# Effective hole mass and minimum direct gap in a set of crystals that contain magnesium

The table below lists the effective hole mass and minimum direct gap of 8 crystals that contain magnesium, all of which were calculated with r2SCAN+D3(BJ) in the unnamed code.

| crystal | structure | hole mass (mₑ) | minimum direct gap (eV) |
|---|---|---|---|
| MgHg4S5 | I-4m2 | 0.18 | 0.408 |
| MgSnO2 | Imma | 0.50 | 2.220 |
| Mg3Te2Se | P3m1 | 0.60 | 2.511 |
| Mg6Se5S | R3 | 0.68 | 3.501 |
| MgCl2 | CdI2 type | 1.32 | 6.422 |
| MgP2O6 | C2/m | 2.03 | 6.232 |
| MgH6C2 | P2_1/c | 2.16 | 4.155 |
| MgHfSi2O7 | C2 | 2.49 | 5.550 |

Crystals with a larger minimum direct gap tend to have a larger effective hole mass as well, although this is a general tendency and not a strict rule. An example that breaks the trend is MgCl2, whose minimum direct gap of 6.422 eV is larger than the 4.155 eV of MgH6C2, but whose effective hole mass of 1.32 mₑ is smaller than the 2.16 mₑ of MgH6C2. At 6.422 eV, the minimum direct gap of MgCl2 is the largest in the table, whereas MgHg4S5 has the smallest minimum direct gap, with 0.408 eV.